**Worked example: in-plane Young's modulus and mean nearest-neighbour distance of single layers**

In this example, 7 single layers are compared. Their in-plane Young's modulus and mean nearest-neighbour distance were calculated with MACE-MPA-0, using MACE 0.3.16.

```
crystal    in-plane Young's modulus (N/m)  mean nearest-neighbour distance (Å)
Ba3SrI4F4                            32.6                               2.9239
FeI2                                 23.2                               2.8541
TaSe2                                66.3                               2.6104
Tl2O                                 27.2                               2.5876
CrGaS2I2                             55.8                               2.5391
CdSnCl6                              14.0                               2.5164
HfSeO                                89.2                               2.3206
```

The mean nearest-neighbour distance ranges from 2.3206 Å for HfSeO to 2.9239 Å for Ba3SrI4F4. If the in-plane Young's modulus and the mean nearest-neighbour distance of the crystals are compared, no clear pattern is found.